Table of electron affinity and band gap for films with (100) faces that contain oxygen

The following table contains calculated values: the electron affinity and band gap of 9 films with (100) faces that contain oxygen, obtained with PBEsol in GPAW 26.7.0.

| crystal | crystal structure | film | electron affinity (eV) | band gap (eV) |
|---|---|---|---|---|
| SiGeO4(100) | C2/m | 8.7 Å | 6.157 | 0.3 |
| CdO(100) | P4_2/mnm | 6.1 Å | 4.902 | 0.5 |
| SnO2(100) | – | 11 Å, O at the surface | 6.478 | 0.8 |
| Nb2SeCO2(100) | P2_1 | 5.4 Å | 4.239 | 1.0 |
| Mg3ZnSn2O6(100) | – | 13 Å, Sn at the surface | 3.338 | 1.7 |
| MgZnO2(100) | Pmn2_1 | 9.8 Å | 3.667 | 2.1 |
| BaSrTiO4(100) | I4mm | 3.9 Å | 1.134 | 2.9 |
| ZrO2(100) | – | 9 Å, Zr at the surface | 2.144 | 3.0 |
| NbVBi2O8(100) | I-4m2 | 3.7 Å | 4.027 | 3.3 |

A tendency can be seen in the table: a larger band gap mostly comes with a smaller electron affinity. An exception is NbVBi2O8(100). Its band gap of 3.3 eV exceeds the 1.7 eV of Mg3ZnSn2O6(100), but its electron affinity, 4.027 eV, is larger than that of Mg3ZnSn2O6(100), 3.338 eV.